Calculated bulk modulus, formation energy and band gap of crystals that contain lead

For 11 crystals that contain lead, the table gives the bulk modulus, formation energy and band gap as calculated with PBE+D3(BJ) in VASP 6.6.1.

```
crystal,structure,bulk modulus (GPa),formation energy (eV/atom),band gap (eV)
SnPbI6,R3,12,-0.75,0.6
SnPb3I8,P2/m,13,-0.90,2.0
SnPbI4,P2/m,14,-0.88,1.9
CdPbI4,R-3m,15,-0.89,1.9
HgPb2TeS2,P3m1,27,-0.33,0.0
SiPbS4,P-4m2,31,-0.26,0.6
MgPbO2,P4mm,38,-1.69,1.7
Sr3PbO,Pm-3m,45,-1.53,0.0
Sr2CaPbO,P4/mmm,48,-1.55,0.0
PtPb2,I4/mmm,57,-0.08,0.0
Ca3PbO,Pm-3m,57,-1.66,0.0
```

The formation energy and the bulk modulus show no clear relation in this table. Close agreement in formation energy, -1.69 eV/atom for MgPbO2 and -1.66 eV/atom for Ca3PbO, comes with a clear difference in bulk modulus, 38 GPa and 57 GPa.